### Films that contain zinc: minimum direct gap and ionisation energy

The table lists minimum direct gap and ionisation energy for 7 films that contain zinc. All values were obtained from HSE06+D3(BJ) calculations in VASP. Prior to these calculations, the geometries were relaxed using r2SCAN.

```
crystal          crystal structure    film  minimum direct gap (eV)  ionisation energy (eV)
MgZnO2(10-10)                 R-3m   4.3 Å                    2.112                    4.96
ZnHgTeSe(11-20)               P3m1   4.3 Å                    2.781                    6.19
ZnSe(11-20)               wurtzite   8.1 Å                    3.229                    6.49
InGaZnO4(11-20)                R3m   6.6 Å                    3.309                    7.34
ZnHgTeS(11-20)                P3m1   6.5 Å                    2.291                    6.16
ZnPbO2(010)                 P2_1/m   5.5 Å                    3.799                    5.82
ZnCdO2(11-20)                 P3m1  10.1 Å                    2.019                    6.60
```

We see no systematic dependence of ionisation energy on minimum direct gap here.